Table of ionisation energy and band gap for films with (010) faces

The following table holds results for 9 films with (010) faces, namely their ionisation energy and band gap. These were computed with PBEsol in CP2K. The calculations start from structures that were relaxed earlier with r2SCAN.

\begin{tabular}{lrrrr}
\hline
crystal & crystal structure & film & ionisation energy (eV) & band gap (eV) \\
\hline
Li5AlO4(010) & Pmmn & 9.6 Å & 4.91 & 3.254 \\
Al3SbPN(010) & Cm & 3.6 Å & 5.59 & 1.724 \\
YNbO4(010) & C2/c & 5.5 Å & 7.18 & 4.061 \\
Ge2SiN4(010) & P2\_1/m & 6.0 Å & 6.19 & 1.385 \\
YCN(010) & C2/m & 7.4 Å & 2.96 & 0.323 \\
NbVO5(010) & Cm & 5.5 Å & 6.75 & 1.820 \\
Ga4CdBi4S(010) & R3m & 6.6 Å & 4.39 & 0.150 \\
Sc4InN5(010) & Immm & 6.8 Å & 3.93 & 0.653 \\
KSeCN(010) & Pbcm & 6.7 Å & 5.62 & 3.707 \\
\hline
\end{tabular}

As a general tendency, the band gap and the ionisation energy rise together: crystals whose band gap is larger usually have a higher ionisation energy. This does not hold for Li5AlO4(010) and Ge2SiN4(010). Although Li5AlO4(010) has the larger band gap of the two (3.254 eV against 1.385 eV), its ionisation energy is lower, at 4.91 eV against 6.19 eV. Taken together, the 3 crystals in the table that contain oxygen have a mean band gap of 3.045 eV. For the other crystals, the mean is 1.324 eV.